For 9 crystals of space group P-1 that contain silicon, the mean nearest-neighbour distance and lattice parameter b were calculated with SevenNet-0, using SevenNet. The results are given in the table below. The column of mean atomic mass requires no calculation, as it is determined by the formula.

```json
[
  {"crystal": "Na4SiO4", "mean nearest-neighbour distance (Å)": 1.9640, "mean atomic mass (u)": 20.4, "b (Å)": 5.643},
  {"crystal": "ZrTi2SiO8", "mean nearest-neighbour distance (Å)": 1.8806, "mean atomic mass (u)": 28.6, "b (Å)": 5.459},
  {"crystal": "Si2GeSnO8", "mean nearest-neighbour distance (Å)": 1.8233, "mean atomic mass (u)": 31.3, "b (Å)": 5.256},
  {"crystal": "SiGe2SnO8", "mean nearest-neighbour distance (Å)": 1.8623, "mean atomic mass (u)": 35.0, "b (Å)": 5.359},
  {"crystal": "HfSi2GeO8", "mean nearest-neighbour distance (Å)": 1.8251, "mean atomic mass (u)": 36.3, "b (Å)": 5.256},
  {"crystal": "Hf2SiGeO8", "mean nearest-neighbour distance (Å)": 1.8744, "mean atomic mass (u)": 48.8, "b (Å)": 5.433},
  {"crystal": "HfSiGePbO8", "mean nearest-neighbour distance (Å)": 1.8840, "mean atomic mass (u)": 51.2, "b (Å)": 5.568},
  {"crystal": "Ba2Si3Ge", "mean nearest-neighbour distance (Å)": 2.7106, "mean atomic mass (u)": 71.9, "b (Å)": 6.703},
  {"crystal": "PdPt3Si4", "mean nearest-neighbour distance (Å)": 2.4426, "mean atomic mass (u)": 100.5, "b (Å)": 6.697}
]
```

Of all crystals listed, Ba2Si3Ge has the largest mean nearest-neighbour distance (2.7106 Å), while Si2GeSnO8 has the smallest (1.8233 Å). As a general tendency, the lattice parameter b is larger where the mean nearest-neighbour distance is larger.